# Surface energy and work function computed for films that contain indium

For this table I ran Quantum ESPRESSO with PBEsol on 20 films that contain indium and took their surface energy and work function from the output.

```
crystal            crystal structure    film  surface energy (J/m²)  work function (eV)
Sc2AlIn2N5(100)                 C2/m  18.3 Å                   2.65               5.116
In2AsP(11-20)                   R-3m   3.9 Å                   0.56               4.681
InP(001)                   rock salt  16.4 Å                   0.50               4.668
InPd2Sb(100)                  Pmn2_1   5.9 Å                   1.15               4.559
In3Ni2(10-10)                  P-3m1  11.3 Å                   1.46               4.475
AlInBi2(010)                    Amm2   6.0 Å                   0.31               4.353
InAu2Sn(100)                  Pmn2_1   8.1 Å                   0.62               4.306
In2Au(110)              antifluorite   6.9 Å                   0.70               4.236
InNi(10-10)                   P6/mmm  16.5 Å                   1.33               4.219
In2SbN(11-20)                    R3m   7.8 Å                   0.24               4.210
ScInN2(010)                     C2/m   4.9 Å                   2.41               4.144
In2Cd(001)                      C2/m   7.6 Å                   0.44               4.114
GaIn(110)                  CsCl type  15.0 Å                   0.43               4.103
In2Pt(111)              antifluorite  11.0 Å                   0.90               4.066
InBi(100)                     P4/nmm   9.7 Å                   0.50               4.036
SrIn2P2(11-20)              P6_3/mmc   6.1 Å                   0.88               4.005
InHg2(100)                    I4/mmm   3.7 Å                   0.49               4.002
YScIn2N4(11-20)                 R-3m   8.3 Å                   2.08               3.802
Ga2InTl3C3(10-10)              P-62m  16.0 Å                   1.05               3.765
Sc4InN5(100)                    C2/m  18.4 Å                   3.31               3.425
```

Of all the crystals here, Sc2AlIn2N5(100) has the largest work function, 5.116 eV, and Sc4InN5(100) the smallest work function, 3.425 eV. As far as I can tell, knowing the work function of a crystal in this set tells you little about its surface energy. I find almost equal work functions for ScInN2(010) and GaIn(110), 4.144 eV and 4.103 eV, yet the surface energy is 2.41 J/m² for one and 0.43 J/m² for the other.